This page collects the calculated degree of spin polarisation near the Fermi level, net spin moment per atom, maximum zone-centre phonon frequency without LO shift and minimum optical phonon frequency of 8 crystals that contain palladium, obtained with PBE in VASP 6.6.1.

| crystal | structure | degree of spin polarisation (%) | net moment per atom (μB) | max. phonon at Γ, no LO shift (cm⁻¹) | min. optical phonon at Γ (cm⁻¹) |
|---|---|---|---|---|---|
| MnCoPdPt | P4mm | 15 | 1.42 | 230.2 | 96.6 |
| Zn2FePd | P4/mmm | 47 | 0.55 | 229.8 | 114.3 |
| PdMoSi | half-Heusler | 52 | 0.63 | 239.8 | 190.5 |
| Co2PdPt | Pmmm | 71 | 1.13 | 216.2 | 87.7 |
| Ni2Pd | I4/mmm | 77 | 0.54 | 241.1 | 140.4 |
| Co2NiPd | Pmmm | 77 | 1.17 | 244.6 | 118.8 |
| NiPd | Pmmn | 80 | 0.53 | 230.3 | 110.1 |
| NiPd | WC type | 84 | 0.55 | 240.6 | 115.2 |

On the whole, the minimum optical phonon frequency is higher where the maximum zone-centre phonon frequency without LO shift is higher. One exception is Co2NiPd compared with PdMoSi: a higher maximum zone-centre phonon frequency without LO shift (244.6 cm⁻¹ against 239.8 cm⁻¹), but a lower minimum optical phonon frequency (118.8 cm⁻¹ against 190.5 cm⁻¹).